### Data for films with (100) faces: electron affinity and surface energy

The table below lists the electron affinity and surface energy of 14 films with (100) faces, as calculated with PBEsol in VASP.

```
crystal         crystal structure    film  electron affinity (eV)  surface energy (J/m²)
GeSnO4(100)               P-42_1m   9.2 Å                     6.3                   1.10
Ga3AsN2(100)                 Imm2   5.1 Å                     4.3                   1.03
Sn3PbO8(100)                 Cmmm   6.8 Å                     6.7                   0.96
Al3As2P(100)                I-4m2   5.9 Å                     5.2                   0.92
Al4InSb4P(100)                I-4   9.6 Å                     4.3                   0.88
TiSnO4(100)                 I-4m2   7.7 Å                     4.4                   0.74
MnSeO3(100)                  Pnma   6.0 Å                     4.4                   0.45
Sc2TeSe2(100)               I-4m2   4.1 Å                     4.4                   0.44
YAgTe2(100)               P-42_1m   6.9 Å                     4.1                   0.41
PbClF(100)                 P4/nmm  10.2 Å                     2.9                   0.35
BiVO4(100)               I4_1/amd   7.3 Å                     4.4                   0.33
K2PtH4(100)                I4/mmm   8.5 Å                     2.3                   0.26
BaAl2Te4(100)                I422   4.2 Å                     3.2                   0.23
Rb4PCl(100)                Pmn2_1   8.0 Å                     1.9                   0.21
```

A larger electron affinity tends to go with a higher surface energy in this table. This does not hold for TiSnO4(100) and Ga3AsN2(100). The electron affinity of TiSnO4(100) is larger (4.4 eV against 4.3 eV), but its surface energy is lower (0.74 J/m² against 1.03 J/m²).

The lowest surface energy is obtained for Rb4PCl(100), with 0.21 J/m², and the highest for GeSnO4(100), with 1.10 J/m². For the 3 crystals that contain tin, the mean surface energy is 0.93 J/m². For the remaining crystals it is 0.50 J/m².